For 6 sheets that contain selenium, the table gives the minimum direct gap and effective hole mass. These are calculated values, obtained with LDA in GPAW 26.7.0 with local orbitals. The geometries used here come from an earlier relaxation with PBE+D3(BJ), not with the method that produced the tabulated values.

```
crystal,form,minimum direct gap (eV),hole mass (mₑ)
MoSe2,2 layers,1.446,1.21
Mo2TeSeS2,single layer,1.477,1.15
GaInSe2,2 layers,0.969,2.19
WSeS,single layer,1.839,0.48
PtSnSe2S2,3 layers,0.797,0.65
W3MoSe2S6,single layer,1.728,0.49
```

There is a general tendency for a larger minimum direct gap to go with a smaller effective hole mass. Do not expect it to hold for every pair. There are exceptions, MoSe2 among them. Its minimum direct gap (1.446 eV) is larger than that of PtSnSe2S2 (0.797 eV), while its effective hole mass (1.21 mₑ) is larger than that of PtSnSe2S2 (0.65 mₑ).